Listed here are 16 crystals of space group Cmmm together with their Young's modulus and volume per atom. The values come from r2SCAN calculations run in VASP 6.6.1.

| crystal | Young's modulus (GPa) | volume per atom (Å³) |
|---|---|---|
| GeSn3O8 | 282.2 | 11.38 |
| TiGeO4 | 336.4 | 9.96 |
| Ge4TeSe3 | 112.3 | 23.25 |
| RuWO4 | 278.6 | 10.89 |
| TiSi | 139.8 | 14.43 |
| TaSi | 251.5 | 15.58 |
| GeSnO4 | 304.3 | 10.72 |
| SnSiO4 | 357.0 | 9.86 |
| NbAl6Mo | 247.1 | 15.27 |
| TiSiO4 | 402.6 | 9.11 |
| HfSnO4 | 272.3 | 12.27 |
| Hg4TeSe3 | 49.6 | 24.90 |
| YAl3N4 | 377.6 | 9.94 |
| SiGeO4 | 452.4 | 8.55 |
| Si3SnO8 | 434.6 | 8.81 |
| SnPb3S4 | 82.4 | 26.16 |

As a rule, the Young's modulus is lower where the volume per atom is larger, though the trend is not strict. One exception is TaSi. Its volume per atom of 15.58 Å³ is larger than the 14.43 Å³ of TiSi, but its Young's modulus, 251.5 GPa, is higher than that of TiSi, 139.8 GPa. The Young's modulus ranges from 49.6 GPa for Hg4TeSe3 to 452.4 GPa for SiGeO4. Taking only the 9 crystals that contain oxygen, the Young's modulus averages 346.7 GPa. The remaining crystals average 180.0 GPa.